### Single layers: effective electron mass, mean nearest-neighbour distance and ionisation energy

The table lists the effective electron mass, mean nearest-neighbour distance and ionisation energy of 9 single layers. All values were calculated with r2SCAN in VASP.

| crystal | electron mass (mₑ) | mean nearest-neighbour distance (Å) | ionisation energy (eV) |
|---|---|---|---|
| Sb2Te2Se | 0.121 | 2.991 | 5.13 |
| Bi2Sb2Te4SeS | 0.118 | 2.924 | 5.35 |
| BaSb2Te4 | 0.132 | 3.147 | 5.57 |
| Ge2Bi2S5 | 0.166 | 2.719 | 5.92 |
| ZrSn2Se5S | 0.561 | 2.659 | 6.33 |
| Hf2SeS3 | 0.432 | 2.559 | 6.35 |
| PbBr2 | 0.349 | 3.057 | 7.29 |
| ZnSiCl6 | 2.627 | 2.252 | 7.89 |
| YCl3 | 1.960 | 2.647 | 8.76 |

BaSb2Te4 has the largest mean nearest-neighbour distance in the table, at 3.147 Å. ZnSiCl6 has the smallest mean nearest-neighbour distance, at 2.252 Å. Crystals with a larger mean nearest-neighbour distance tend to have a smaller effective electron mass.

BaSb2Te4 and Bi2Sb2Te4SeS are an exception. BaSb2Te4 has a larger mean nearest-neighbour distance than Bi2Sb2Te4SeS (3.147 Å and 2.924 Å), but a larger effective electron mass (0.132 mₑ and 0.118 mₑ). The mean nearest-neighbour distance of ZrSn2Se5S (2.659 Å) is close to that of YCl3 (2.647 Å). Their effective electron mass, however, differs clearly, at 0.561 mₑ against 1.960 mₑ.